## Calculated effective electron mass and mean nearest-neighbour distance for crystals that contain silicon

This table covers 13 crystals that contain silicon. For each, the effective electron mass and mean nearest-neighbour distance were computed with LDA. VASP was used.

```
crystal         structure  electron mass (mₑ)  mean nearest-neighbour distance (Å)
MgSiAs2            Pna2_1               0.368                                 2.40
Si9Ge                 R3m               0.265                                 2.35
Hf3Si5C8              P-4               0.470                                 1.94
Si7SnC8             F-43m               0.376                                 1.89
Mg4SiGe3N8             P1               0.292                                 1.86
Ba3TaGa3Si2O14       P321               0.583                                 1.85
Hf2SiSnO8           I-4m2               0.566                                 1.83
Si3Ge3N8               C2               0.437                                 1.75
Mn2SiO4             I-42m               0.404                                 1.74
La2Si3O9           P6_3/m               1.216                                 1.72
SnSiO4               Ima2               0.730                                 1.71
Si2SnO6                C2               0.542                                 1.65
SiO2                P2_13               0.551                                 1.61
```

Of all entries, the effective electron mass of La2Si3O9 is largest (1.216 mₑ). That of Si9Ge is smallest (0.265 mₑ). A tendency is seen between mean nearest-neighbour distance and effective electron mass. Where the mean nearest-neighbour distance is larger, the effective electron mass is mostly smaller.

Ba3TaGa3Si2O14 is an exception. Its mean nearest-neighbour distance is larger than that of Mn2SiO4 (1.85 Å against 1.74 Å). Yet its effective electron mass, 0.583 mₑ, is larger than that of Mn2SiO4, 0.404 mₑ. A close pair in mean nearest-neighbour distance is formed by Si3Ge3N8 and La2Si3O9, with 1.75 Å and 1.72 Å. In effective electron mass they are clearly apart: 0.437 mₑ and 1.216 mₑ. The crystals that contain oxygen number 7. A mean effective electron mass of 0.656 mₑ is found for them, against 0.368 mₑ for the rest. These results do not establish that all of the crystals can be made. Some exist only on paper.